### Crystals that contain germanium compared by effective electron mass and band gap

GLLB-SC calculations in GPAW gave the effective electron mass and band gap listed here for 8 crystals that contain germanium. All structures had been relaxed with PBEsol first. The mean atomic mass follows directly from the formula.

```
crystal       structure  mean atomic mass (u)  electron mass (mₑ)  band gap (eV)
SiGe3O8            Immm                  31.2               0.328           4.34
MgGeN2             R-3m                  31.2               0.458           4.33
Si5GeN8              Pm                  23.2               0.432           6.32
PtGeF6             R-3m                  47.7               1.734           2.87
Zr2SiGe3N8           Cm                  38.6               0.193           2.17
Si3GeO8            Cmmm                  23.7               0.472           6.42
Mg4SiGeSn2N8         P1                  34.2               0.268           3.54
Ge5SnN8             I-4                  42.4               0.203           2.65
```

The band gap mostly falls as the mean atomic mass rises: a higher mean atomic mass tends to come with a smaller band gap. Compare PtGeF6 and Zr2SiGe3N8: the mean atomic mass is 47.7 u against 38.6 u, so higher for PtGeF6, but the band gap of PtGeF6, 2.87 eV, is larger than the 2.17 eV of Zr2SiGe3N8. At the extremes of band gap stand Si3GeO8 with 6.42 eV and Zr2SiGe3N8 with 2.17 eV.